## Computed values for crystals of four elements: effective electron mass, minimum direct gap and effective hole mass

The following table gathers 10 crystals of four elements. For each of them, the effective electron mass, minimum direct gap and effective hole mass were obtained by calculation with r2SCAN in GPAW 26.7.0. The crystal structures had been relaxed beforehand with another method, rev-vdW-DF2.

| crystal | electron mass (mₑ) | minimum direct gap (eV) | hole mass (mₑ) |
|---|---|---|---|
| CuBiNF (P3m1) | 0.764 | 0.8 | 2.32 |
| AlB3PN3 (Imm2) | 0.531 | 2.5 | 0.56 |
| AuBiNF (P3m1) | 0.442 | 1.0 | 1.43 |
| WMoSe2S2 (P-6m2) | 0.436 | 1.2 | 0.78 |
| Ge8Te2Se5S (Pm) | 0.249 | 0.8 | 0.37 |
| SnPbSeS (Pm) | 0.223 | 1.2 | 0.34 |
| Sn4Te2SeS (Pm) | 0.211 | 0.9 | 0.18 |
| ScGe2SbTe5 (P3m1) | 0.186 | 0.4 | 0.08 |
| GeSnTeSe (Pmc2_1) | 0.184 | 0.7 | 0.31 |
| Ge2BiSbSe5 (P3m1) | 0.166 | 0.4 | 0.14 |

As a broad tendency, the crystals with the larger effective electron mass are also those with the larger effective hole mass, but the tendency admits exceptions. Compare AlB3PN3 with AuBiNF. The effective electron mass is 0.531 mₑ for AlB3PN3 and 0.442 mₑ for AuBiNF, so that of AlB3PN3 is larger. Even so, the effective hole mass of AlB3PN3, 0.56 mₑ, is smaller than that of AuBiNF, 1.43 mₑ. Taking the 3 crystals that contain nitrogen on their own, we find a mean effective electron mass of 0.579 mₑ. For the remaining crystals the mean is 0.236 mₑ.